This table gathers the isotopically pure lattice thermal conductivity at 300 K, lattice parameter a and density of 7 crystals of space group P4/mmm that contain oxygen, all computed at the PBEsol level with VASP.

| crystal | lattice thermal conductivity at 300 K, single isotopes (W/(m K)) | a (Å) | density (g/cm³) |
|---|---|---|---|
| LuBi2ClO4 | 6.0 | 3.8209 | 8.9 |
| LaBi2ClO4 | 4.6 | 3.9343 | 7.8 |
| Mg5ZnO6 | 21.5 | 2.9862 | 4.2 |
| LuBi2IO4 | 4.9 | 3.8676 | 9.2 |
| LuBi2BrO4 | 6.4 | 3.8390 | 9.1 |
| MgScNO | 26.5 | 3.1021 | 3.9 |
| YBi2IO4 | 6.0 | 3.8928 | 8.1 |

A larger lattice parameter a usually goes along with a lower isotopically pure lattice thermal conductivity at 300 K, although the pattern is not strict. The trend fails for LuBi2BrO4 against LuBi2ClO4: LuBi2BrO4 leads in lattice parameter a (3.8390 Å against 3.8209 Å), but its isotopically pure lattice thermal conductivity at 300 K is higher (6.4 W/(m K) against 6.0 W/(m K)). Those 3 crystals that contain lutetium average 5.8 W/(m K) in isotopically pure lattice thermal conductivity at 300 K, while the remaining ones average 14.7 W/(m K). Calculations of this kind cannot show whether all of these crystals can actually be made, and some of them exist only on paper.